Crystals that contain germanium: mean nearest-neighbour distance and density

Below you will find 12 crystals that contain germanium, together with their mean nearest-neighbour distance and density. These numbers were calculated using GPAW and r2SCAN.

| crystal | mean nearest-neighbour distance (Å) | density (g/cm³) |
|---|---|---|
| ZrHfSiGe (Pm) | 2.6170 | 8.619 |
| ZrCo6Si3Ge3 (P-6m2) | 2.3792 | 7.713 |
| Ni2SiGe (Pmc2_1) | 2.2934 | 7.175 |
| Ge2Sn3 (P4/mbm) | 3.0048 | 6.976 |
| GeBi2Se4 (I-4m2) | 2.8507 | 6.935 |
| GeBi2Te2S2 (I-4m2) | 2.8819 | 6.456 |
| CuGeAsSe (R3m) | 2.3682 | 5.518 |
| Si3GeO8 (C2/m) | 1.7781 | 4.793 |
| SiGe3 (Imm2) | 2.4136 | 4.614 |
| MgGeO3 (R-3c) | 1.7946 | 4.401 |
| GeO2 (P4_12_12) | 1.7556 | 3.958 |
| LiMg2Ge (Heusler) | 2.8968 | 2.844 |

If you compare the mean nearest-neighbour distance with the density, you will not find any clear pattern here. The mean nearest-neighbour distance of GeBi2Se4 is 2.8507 Å, very close to the 2.8968 Å of LiMg2Ge. Their density, on the other hand, is quite different, at 6.935 g/cm³ and 2.844 g/cm³.